What follows is a table of basal-plane Drude plasma energy, basal-plane product of resistivity and mean free path and density of states near the Fermi level for 8 crystals of space group P4/mmm, computed with VASP at the LDA level. Structural relaxation was done in a separate, earlier step with PBEsol, and the values here were computed on the resulting structures. No calculation is needed for the mean atomic mass, which is obtained from the composition given by the formula.

```
crystal  basal-plane Drude plasma energy (eV)  basal-plane product of resistivity and mean free path (×10⁻¹⁶ Ω m²)  DOS within 0.2 eV of the Fermi level (states/eV per atom)  mean atomic mass (u)
HfTiC2                                  3.466                                                                25.46                                                      0.153                  62.6
TiTaGe2                                 4.189                                                                13.02                                                      0.598                  93.5
TiNbC2                                  5.842                                                                 9.65                                                      0.322                  41.2
NiCu                                    6.154                                                                 5.89                                                      1.440                  61.1
TiTaC2                                  6.184                                                                 9.40                                                      0.297                  63.2
CuIr                                    8.090                                                                 4.05                                                      1.491                 127.9
CuAu                                    8.226                                                                 7.98                                                      0.302                 130.3
CuMo                                    8.785                                                                 4.74                                                      0.679                  79.7
```

The basal-plane Drude plasma energies and basal-plane products of resistivity and mean free path in the table broadly move in opposite directions, so that a crystal with a higher basal-plane Drude plasma energy usually has a smaller basal-plane product of resistivity and mean free path. One departure from this trend is TiTaC2: its basal-plane Drude plasma energy of 6.184 eV is higher than that of NiCu (6.154 eV), yet its basal-plane product of resistivity and mean free path, 9.40 ×10⁻¹⁶ Ω m², is larger than the 5.89 ×10⁻¹⁶ Ω m² of NiCu. Splitting the table into the 4 crystals that contain titanium and all others gives mean basal-plane products of resistivity and mean free path of 14.38 ×10⁻¹⁶ Ω m² and 5.67 ×10⁻¹⁶ Ω m², respectively. Among the crystals listed, the largest basal-plane product of resistivity and mean free path belongs to HfTiC2 (25.46 ×10⁻¹⁶ Ω m²) and the smallest basal-plane product of resistivity and mean free path to CuIr (4.05 ×10⁻¹⁶ Ω m²).